The following table summarises the maximum shift of a host atom and outward shift of the neighbours obtained so far for 13 point defects in crystals that contain germanium. Every value comes from a calculation with GFN1-xTB, run in tblite.

| crystal | crystal structure | defect | max. shift of a host atom (Å) | mean outward shift of neighbours (Å) |
|---|---|---|---|---|
| Si3Ge5Sn2 | Cm | Ge-on-Si antisite (site 2 of 3), cell of 30 atoms | 0.05 | 0.03 |
| Si2GeSn | R3m | Ge-on-Sn antisite, cell of 28 atoms | 0.16 | −0.16 |
| Ge | P6_3/mmc | Ge vacancy (site 1 of 2), cell of 31 atoms | 0.11 | −0.10 |
| Ge3Sn | P3m1 | Sn vacancy (site 2 of 2), cell of 31 atoms | 0.72 | −0.56 |
| GeSn3 | P2/m | Ge vacancy, cell of 31 atoms | 2.02 | −0.49 |
| Si3Ge | P3m1 | Ge-on-Si antisite (next to 1 Ge and 3 Si), −1.5% biaxial strain in the (0001) plane, cell of 36 atoms | 0.08 | 0.05 |
| SiGe | Pmma | Si-on-Ge antisite, −1.2% biaxial strain in the (100) plane, cell of 32 atoms | 0.05 | −0.04 |
| Si3Ge4Sn3 | R3m | Sn-on-Si antisite (next to 4 Sn), cell of 30 atoms | 0.23 | 0.18 |
| SiGe2Sn | Pmn2_1 | Ge-on-Si antisite, cell of 32 atoms | 0.06 | 0.03 |
| Si3Ge4Sn | Pm | Ge vacancy (next to 3 Ge and 1 Si), cell of 31 atoms | 1.96 | −0.59 |
| Si4Ge4SnC | Cm | Ge vacancy (site 4 of 4), cell of 29 atoms | 1.18 | −0.63 |
| GeSn | P3m1 | Sn vacancy (next to 4 Ge), cell of 31 atoms | 2.48 | −0.77 |
| SiGeSn2 | P3m1 | Ge vacancy (next to 3 Si and 1 Sn), cell of 31 atoms | 1.74 | −0.48 |

The outward shift of the neighbours ranges from −0.77 Å for the Sn vacancy in GeSn up to 0.18 Å for the Sn-on-Si antisite in Si3Ge4Sn3. There is a general tendency for the outward shift of the neighbours to be smaller where the maximum shift of a host atom is larger, even if not every crystal follows it.

This tendency does not hold everywhere. The Sn-on-Si antisite in Si3Ge4Sn3 has a larger maximum shift of a host atom than the Si-on-Ge antisite in SiGe (0.23 Å against 0.05 Å), yet its outward shift of the neighbours of 0.18 Å is larger than the −0.04 Å of the Si-on-Ge antisite in SiGe. The Ge vacancy in GeSn3 and the Ge vacancy in Si4Ge4SnC form a further exception: the Ge vacancy in GeSn3 has the larger maximum shift of a host atom of the two (2.02 Å against 1.18 Å), yet its outward shift of the neighbours of −0.49 Å is larger than the −0.63 Å of the Ge vacancy in Si4Ge4SnC. The 10 crystals that contain tin have a mean outward shift of the neighbours of −0.34 Å, against −0.03 Å for the remaining ones.